**Results for films with (010) faces: density of states near the Fermi level and maximum atomic spin moment**

Each of the 7 films with (010) faces in the table was calculated with r2SCAN in the unnamed plane-wave code, and the table gives the resulting density of states near the Fermi level and maximum atomic spin moment. Before these calculations, all structures were relaxed with PBE.

| crystal | crystal structure | film | DOS within 0.2 eV of the Fermi level (states/eV per atom) | max. spin moment of an atom (μB) |
|---|---|---|---|---|
| CaEuSb4(010) | – | 9 Å, Eu at the surface | 0.56 | 6.824 |
| ZrHf2TiSi4(010) | – | 11 Å, Ti at the surface | 0.48 | 0.771 |
| Mn2Fe3B5(010) | – | 7 Å, Mn at the surface | 0.43 | 2.897 |
| CrSb2(010) | Pnnm | 3.4 Å | 0.66 | 3.931 |
| Zr2VCoH6(010) | Amm2 | 3.6 Å | 0.36 | 1.193 |
| TiRuO4(010) | Cmmm | 10.0 Å | 0.26 | 1.175 |
| FeB(010) | Pnma | 4.4 Å | 0.54 | 2.179 |

In maximum atomic spin moment, the table spans from ZrHf2TiSi4(010), at 0.771 μB, up to CaEuSb4(010), at 6.824 μB. Crystals with a higher density of states near the Fermi level tend to have a larger maximum atomic spin moment as well, though not in every case. A departure from this pattern is seen for ZrHf2TiSi4(010) and Zr2VCoH6(010). Their densities of states near the Fermi level are 0.48 states/eV per atom and 0.36 states/eV per atom, so ZrHf2TiSi4(010) has the higher density of states near the Fermi level, but the maximum atomic spin moments are 0.771 μB and 1.193 μB, so the maximum atomic spin moment of ZrHf2TiSi4(010) is smaller.